### Work function and density of states near the Fermi level of films with (100) faces that contain molybdenum

The table below lists the work function and density of states near the Fermi level of 12 films with (100) faces that contain molybdenum, calculated with PBE in GPAW 26.7.0.

```
crystal           crystal structure                     film  work function (eV)  DOS within 0.2 eV of the Fermi level (states/eV per atom)
MoP2(100)                      C2/m                    3.7 Å                 4.6                                                        0.7
WMoSi2Ge2(100)                 C2/m                   16.2 Å                 4.5                                                        0.5
W3Mo2(100)                        –   13 Å, W at the surface                 4.3                                                        0.8
Ni3Mo(100)                     Pmmn                    8.5 Å                 5.0                                                        1.0
ZrMoTe8(100)                   P422                   19.7 Å                 4.8                                                        0.6
TiMoSi2(100)                 Pmn2_1                    5.9 Å                 4.4                                                        0.8
TaW2Mo2(100)                      –  13 Å, Ta at the surface                 3.8                                                        0.7
Nb2W5Mo3(100)                     –   8 Å, Nb at the surface                 3.9                                                        1.1
Ni2WMo2(100)                   C2/m                    4.0 Å                 4.8                                                        1.1
NbMo5(100)                     P2/m                    5.5 Å                 3.9                                                        1.2
MoSO(100)                      Cmmm                   13.8 Å                 4.9                                                        0.6
NbMo3Si2Ge2(100)                  –  10 Å, Nb at the surface                 3.9                                                        0.7
```

The density of states near the Fermi level and the work function show no clear relation in this table.